# Calculated density and volume per atom of crystals of space group Pm

This table summarises the density and volume per atom of 11 crystals of space group Pm. The values are not measured but were calculated with PBEsol in Quantum ESPRESSO.

| crystal | density (g/cm³) | volume per atom (Å³) |
|---|---|---|
| Pd3Pt5Si8 | 10.7 | 14.742 |
| TiPtIr2Si4 | 10.4 | 14.805 |
| TaNb3P2N2 | 8.6 | 13.213 |
| CoNi3Si2Ge2 | 7.4 | 12.316 |
| ZrHfTiNbO8 | 6.8 | 10.901 |
| HfGeSn4N8 | 6.3 | 15.796 |
| CaZrTiPbO6 | 6.0 | 13.343 |
| Ti3NbSi3Ge | 5.5 | 14.842 |
| ScVAlAs | 5.0 | 16.271 |
| AlIn7AsP7 | 4.7 | 24.989 |
| Al3InP4 | 3.1 | 21.535 |

- Pd3Pt5Si8 stands at the upper end of the range, with a density of 10.7 g/cm³, and Al3InP4 at the lower end, with 3.1 g/cm³.
- As a rule, though with some exceptions, the crystals with a higher density are those with a smaller volume per atom.
- Pd3Pt5Si8 departs from this tendency. Its density is higher than that of ZrHfTiNbO8 (10.7 g/cm³ against 6.8 g/cm³), yet its volume per atom is larger (14.742 Å³ against 10.901 Å³).
- Although Pd3Pt5Si8 has the larger volume per atom, it is the denser of the two, because its atoms are heavier on average: 95.0 u against 44.9 u for ZrHfTiNbO8. Since density is the mean atomic mass divided by the volume per atom, this accounts for the difference entirely.
- The comparison of TiPtIr2Si4 with CoNi3Si2Ge2 likewise departs from the trend. Here TiPtIr2Si4 exhibits the higher density (10.4 g/cm³ versus 7.4 g/cm³), yet its volume per atom of 14.805 Å³ is larger than the 12.316 Å³ found for CoNi3Si2Ge2.
- The atoms of TiPtIr2Si4 are heavier on average than those of CoNi3Si2Ge2, at 92.5 u compared with 54.6 u. Because density equals the mean atomic mass divided by the volume per atom, this is sufficient to make TiPtIr2Si4 the denser of the two, even though its volume per atom is larger.
- Separating out the 3 crystals that contain aluminium gives a mean density of 4.3 g/cm³ for this group and 7.7 g/cm³ for the others.